For 8 films that contain cadmium, the ionisation energy, electron affinity and minimum direct gap were calculated at the LDA level using CP2K. The results are collected in the following table. The crystal structures were relaxed beforehand with r2SCAN.

| crystal | crystal structure | film | ionisation energy (eV) | electron affinity (eV) | minimum direct gap (eV) |
|---|---|---|---|---|---|
| NaCdSb(010) | Pnma | 4.7 Å | 4.1 | 3.43 | 0.63 |
| CdPbTeSe(11-20) | R3m | 4.3 Å | 5.3 | 3.72 | 2.04 |
| MgCdS2(11-20) | R3m | 4.1 Å | 6.6 | 3.87 | 2.70 |
| Zn2CdS3(110) | Cmc2_1 | 5.8 Å | 6.2 | 3.95 | 2.21 |
| Cd2HgTe2S(010) | Imm2 | 4.5 Å | 5.5 | 4.36 | 1.15 |
| Cd3Te2Se(010) | Imm2 | 13.5 Å | 5.5 | 4.48 | 0.97 |
| CdPb4Te4S(11-20) | R3m | 6.6 Å | 4.8 | 4.54 | 0.33 |
| CdAg2SiS4(100) | I-42m | 13.8 Å | 6.1 | 5.43 | 0.78 |

The minimum direct gap and the ionisation energy tend to rise together: where the minimum direct gap is larger, the ionisation energy is usually higher too. Compare CdPbTeSe(11-20) and CdAg2SiS4(100): the minimum direct gap is 2.04 eV for CdPbTeSe(11-20) and 0.78 eV for CdAg2SiS4(100), so CdPbTeSe(11-20) has the larger minimum direct gap. Its ionisation energy, however, is lower: 5.3 eV against 6.1 eV.